**Calculated elastic constant C11, elastic constant C13 and transverse speed of sound of crystals that contain tellurium**

Using CP2K 2026.2 with LDA, we computed the elastic constant C11, elastic constant C13 and transverse speed of sound for a set of 10 crystals that contain tellurium, listed in the table that follows.

| crystal | C11 (GPa) | C13 (GPa) | transverse speed of sound (km/s) |
|---|---|---|---|
| Cd2TeS (R-3m) | 107.10 | 55.48 | 2.0 |
| BiPTe2S (R3m) | 100.09 | 26.35 | 2.0 |
| Ge2SnTe3 (P3m1) | 99.92 | 26.24 | 2.2 |
| ZnPb2Te2S (P-3m1) | 85.07 | 46.28 | 1.6 |
| ZnCdTeSe (P3m1) | 84.26 | 35.51 | 1.9 |
| SnSb2Te2Se2 (R-3m) | 83.69 | 48.75 | 1.8 |
| Cd2TeS (P-4m2) | 82.68 | 46.48 | 1.7 |
| HgZnTe2 (P6_3mc) | 74.25 | 32.57 | 1.6 |
| CsLaTe2 (R-3m) | 53.13 | 21.91 | 1.8 |
| Tl2Te5 (I4/m) | 44.82 | 12.14 | 1.4 |

- Crystals with a higher elastic constant C11 mostly have a higher transverse speed of sound as well, though the trend is not strict.
- An exception to this trend shows up with ZnPb2Te2S and CsLaTe2. Although ZnPb2Te2S has the higher elastic constant C11 of the two (85.07 GPa against 53.13 GPa), its transverse speed of sound is lower, at 1.6 km/s against 1.8 km/s.
- The transverse speed of sound spans from 1.4 km/s for Tl2Te5 up to 2.2 km/s for Ge2SnTe3.